## Computed volume per atom, minimum optical phonon frequency and maximum zone-centre phonon frequency without LO shift for a set of crystals that contain germanium

We calculated the volume per atom, minimum optical phonon frequency and maximum zone-centre phonon frequency without LO shift of 12 crystals that contain germanium with PBEsol in VASP. The results are collected in the table below.

```
crystal,structure,volume per atom (Å³),min. optical phonon at Γ (cm⁻¹),"max. phonon at Γ, no LO shift (cm⁻¹)"
SrCd2Ge2,I4/mmm,23.31,39.47,211.4
Ge2TeS,Pm,24.02,57.18,242.6
MnRuGe,P6_3/mmc,13.19,-88.85,276.1
Ca3GeAs,Pm-3m,32.06,-35.59,317.0
Pt2SiGe,P4mm,15.04,83.66,334.8
Co3IrSi3Ge,R3,11.62,137.75,409.3
ZnGeN2,R3m,11.52,120.07,766.5
HfGeO4,P2_12_12,10.63,102.84,769.5
Ti3GeO8,Cmmm,10.14,-108.38,795.4
Ge3N4,I-43d,11.27,141.84,834.0
Si2GeSnO8,Immm,9.31,132.35,878.1
Mg2SiGeN4,P2_1,11.19,181.34,898.3
```

Of all crystals in the table, Ca3GeAs has the largest volume per atom and Si2GeSnO8 the smallest. Crystals with a higher maximum zone-centre phonon frequency without LO shift mostly have a smaller volume per atom. This is a tendency, not a strict rule. The tendency does not hold for Ca3GeAs and SrCd2Ge2. For Ca3GeAs, the maximum zone-centre phonon frequency without LO shift is 317.0 cm⁻¹ and the volume per atom is 32.06 Å³. For SrCd2Ge2, they are 211.4 cm⁻¹ and 23.31 Å³. So Ca3GeAs has the higher maximum zone-centre phonon frequency without LO shift but the larger volume per atom. Likewise, Ge3N4 does not follow the tendency when set against HfGeO4. With 834.0 cm⁻¹, Ge3N4 has the higher maximum zone-centre phonon frequency without LO shift, while HfGeO4 has 769.5 cm⁻¹. The volume per atom of Ge3N4, however, is larger: 11.27 Å³, where HfGeO4 has 10.63 Å³. The mean volume per atom is 10.03 Å³ for the 3 crystals that contain oxygen and 17.02 Å³ for the crystals that do not. In the table of phonon frequencies, a negative value stands for an imaginary frequency. An imaginary frequency means that the structure is not stable in this form.